Calculated net spin moment per atom and work function of single layers

Below we give the net spin moment per atom and work function for 8 single layers, as calculated with optB86b-vdW in VASP. Before computing these values, we optimize the structures with PBE.

| crystal | net moment per atom (μB) | work function (eV) |
|---|---|---|
| CoI2 | 0.9 | 5.59 |
| CoICl | 0.5 | 5.12 |
| NbCrS4 | 0.5 | 5.86 |
| NbCrSe4 | 0.4 | 5.33 |
| NbCrTe4 | 0.4 | 4.82 |
| NiPSe2S | 0.3 | 5.17 |
| NiPSe3 | 0.3 | 5.07 |
| VSnSe4 | 0.1 | 5.65 |

Of all entries, CoI2 shows the largest net spin moment per atom, at 0.9 μB, while VSnSe4 shows the smallest net spin moment per atom, at 0.1 μB. In this set, the net spin moment per atom does not follow the work function in any evident way. We split the table into the 4 crystals that contain selenium and the others. Their mean net spin moment per atom is 0.3 μB and 0.6 μB, respectively.